## Mean nearest-neighbour distance, density and formation energy, calculated for crystals that contain chlorine

Calculated values of mean nearest-neighbour distance, density and formation energy are given for 12 crystals that contain chlorine. The calculations used SevenNet-l3i5+D3(BJ) in SevenNet. Mean atomic masses are taken from the formulae, not from the calculations.

\begin{tabular}{lrrrrr}
\hline
crystal & structure & mean nearest-neighbour distance (Å) & mean atomic mass (u) & density (g/cm³) & formation energy (eV/atom) \\
\hline
ZrHfCl4F4 & P2 & 2.139 & 48.8 & 3.625 & -2.77 \\
ScTaCl8 & P2 & 2.344 & 51.0 & 3.181 & -1.72 \\
ZrCl4 & P2/c & 2.405 & 46.6 & 2.798 & -1.90 \\
Ag5Cl4F & I4/mmm & 2.549 & 70.0 & 5.432 & -0.54 \\
ZrHfI4Cl4 & P2 & 2.568 & 91.9 & 4.479 & -1.57 \\
CdCl2 & P-3m1 & 2.655 & 61.1 & 4.091 & -1.20 \\
Cs2GeI3Cl3 & R3m & 2.800 & 91.7 & 4.181 & -1.35 \\
BaPbIClF2 & Pm & 2.804 & 90.8 & 5.967 & -2.52 \\
AgBiTeCl2 & Cmcm & 2.850 & 103.1 & 6.148 & -0.57 \\
Cd2I3Cl & R-3m & 2.883 & 106.8 & 5.280 & -0.93 \\
Cs2SnI4Cl2 & I4/mmm & 2.997 & 107.0 & 4.468 & -1.37 \\
Ba2PCl & R-3m & 3.216 & 85.3 & 4.096 & -1.77 \\
\hline
\end{tabular}

Where the density is higher, the mean atomic mass is mostly higher too. BaPbIClF2 and Cs2SnI4Cl2 run against this: BaPbIClF2 has the higher density (5.967 g/cm³ against 4.468 g/cm³), yet its mean atomic mass is lower, 90.8 u against 107.0 u. Density equals mean atomic mass over volume per atom. Cs2SnI4Cl2 has the heavier atoms, but at 39.77 Å³ per atom, against 25.27 Å³ for BaPbIClF2, they are spread out enough to make it the less dense. The density is almost equal for CdCl2 and Ba2PCl, at 4.091 g/cm³ and 4.096 g/cm³, yet their mean atomic mass differs clearly, 61.1 u against 85.3 u.